### Crystals that contain caesium: band gap and effective electron mass

For 6 crystals that contain caesium, the table gives the band gap and effective electron mass as calculated with WC in PySCF 2.15.1. The calculations start from crystal structures that PBEsol has already relaxed.

```
crystal          structure  band gap (eV)  electron mass (mₑ)
Cs2PtCl6             Fm-3m          1.977                0.88
CsRbPdCl6            F-43m          1.353                0.78
CsKSe         half-Heusler          1.962                0.40
CsSr2AsCl2           P-6m2          0.480                0.24
Cs2InAgBrCl5          I4mm          0.537                0.23
CsAu             CsCl type          0.625                0.20
```

Cs2PtCl6 has the largest band gap in the table, 1.977 eV, and CsSr2AsCl2 has the smallest band gap, 0.480 eV. On the whole, the crystals with the larger effective electron mass also have the larger band gap. The tendency fails for CsSr2AsCl2 against CsAu: the effective electron mass of CsSr2AsCl2 is larger (0.24 mₑ versus 0.20 mₑ), and still its band gap is smaller (0.480 eV versus 0.625 eV). WC usually gives band gaps that are smaller than the measured values. Such calculations say nothing about whether each crystal can be made. Some of the crystals listed exist only on paper.